# Results for films that contain nitrogen: work function, density of states near the Fermi level and surface energy

The work function, density of states near the Fermi level and surface energy of 8 films that contain nitrogen were computed at the PBEsol level with Quantum ESPRESSO. The table below gives the results.

| crystal | crystal structure | film | work function (eV) | DOS within 0.2 eV of the Fermi level (states/eV per atom) | surface energy (J/m²) |
|---|---|---|---|---|---|
| Zr2AlN3(001) | I4/mmm | 13.3 Å | 2.372 | 0.356 | 1.8 |
| ZrN(110) | rock salt | 11.2 Å | 2.861 | 0.405 | 2.9 |
| Ta4N5(001) | I4/m | 8.5 Å | 3.118 | 0.357 | 1.8 |
| HfTiCN(11-20) | R3m | 7.8 Å | 3.379 | 0.289 | 3.4 |
| Ti2CrN3(001) | Immm | 8.8 Å | 3.416 | 0.415 | 2.8 |
| HfTi2N3(10-10) | P-3m1 | 7.9 Å | 4.105 | 0.504 | 2.9 |
| HfTaN2(11-20) | P-6m2 | 9.0 Å | 4.173 | 0.485 | 2.7 |
| TiWN2(10-10) | P-3m1 | 7.3 Å | 4.393 | 0.522 | 2.4 |

The largest work function in the table belonged to TiWN2(10-10) (4.393 eV), the smallest to Zr2AlN3(001) (2.372 eV). The density of states near the Fermi level mostly rose with the work function across the table. An exception appeared between HfTiCN(11-20) and ZrN(110). The work function was 3.379 eV for HfTiCN(11-20) and 2.861 eV for ZrN(110), but the density of states near the Fermi level was 0.289 states/eV per atom and 0.405 states/eV per atom, so the density of states near the Fermi level of HfTiCN(11-20) was lower. The work function hardly differed between HfTiCN(11-20) (3.379 eV) and Ti2CrN3(001) (3.416 eV), while the density of states near the Fermi level did: 0.289 states/eV per atom against 0.415 states/eV per atom.